The densities of states near the Fermi level in this table come from LDA (VWN) calculations in FLEUR and cover 11 crystals that contain tantalum. Before these calculations, the structures had been relaxed with PBE. The mean atomic mass is not a calculated result. It follows from the formula.

| crystal | structure | DOS within 0.2 eV of the Fermi level (states/eV per atom) | mean atomic mass (u) |
|---|---|---|---|
| TaNiSi2 | Pmn2_1 | 0.6 | 74.0 |
| ZrTaC2 | P4/mmm | 0.3 | 74.0 |
| HfTiTaN3 | Imm2 | 0.4 | 74.9 |
| ZrTa4C5 | R-3m | 0.3 | 87.5 |
| Ta4WC5 | I4/m | 0.3 | 96.8 |
| TaWN2 | P3m1 | 0.6 | 98.2 |
| TaCu | C2/m | 0.8 | 122.2 |
| Ta2N | P6_3/mmc | 0.5 | 125.3 |
| TaGe | zinc blende | 0.9 | 126.8 |
| Ta3Ru5W2 | P2/m | 0.6 | 141.6 |
| YHf2Ta | Pmm2 | 1.0 | 156.7 |

Crystals with a higher density of states near the Fermi level mostly have a higher mean atomic mass as well, though not in every case. One exception is TaNiSi2: its density of states near the Fermi level is higher than that of Ta4WC5 (0.6 states/eV per atom against 0.3 states/eV per atom), yet its mean atomic mass is lower (74.0 u against 96.8 u).

A further case is TaWN2 compared with Ta2N. Its density of states near the Fermi level is higher (0.6 states/eV per atom versus 0.5 states/eV per atom), and still the mean atomic mass comes out lower for TaWN2, at 98.2 u against 125.3 u for Ta2N. Mean density of states near the Fermi level: 0.3 states/eV per atom for the 3 crystals that contain carbon, 0.7 states/eV per atom for all others.